# Volume per atom and band gap of crystals that contain tellurium

The table below holds 7 crystals that contain tellurium. Its columns give the volume per atom and band gap. The values come from calculations with RPBE in Quantum ESPRESSO. The mean atomic mass follows from the formula, not from the calculations.

\begin{tabular}{lrrr}
\hline
crystal & volume per atom (Å³) & mean atomic mass (u) & band gap (eV) \\
\hline
Zr2TeN (Pmm2) & 18.9 & 81 & 0.000 \\
P2Te (P6\_3/mmc) & 27.2 & 63 & 0.000 \\
SnPbTeSe (P4/mmm) & 33.0 & 133 & 0.000 \\
CdPbTeSe (R3m) & 30.4 & 132 & 0.270 \\
ZnTe (zinc blende) & 30.7 & 96 & 1.043 \\
Y2TeO2 (I4/mmm) & 19.9 & 67 & 1.082 \\
La2TeO2 (I4/mmm) & 23.2 & 87 & 2.071 \\
\hline
\end{tabular}

- The largest volume per atom in the table is that of SnPbTeSe. The smallest is that of Zr2TeN.
- Crystals with a larger volume per atom mostly have a higher mean atomic mass as well. This is a tendency, not a strict rule.
- Compare P2Te with Zr2TeN. The volume per atom of P2Te is larger, 27.2 Å³ against 18.9 Å³. But the mean atomic mass of P2Te is lower, 63 u against 81 u.
- Compare CdPbTeSe with ZnTe. The volume per atom is almost equal, 30.4 Å³ against 30.7 Å³. The mean atomic mass, however, is 132 u against 96 u.

RPBE tends to give band gaps below the measured values.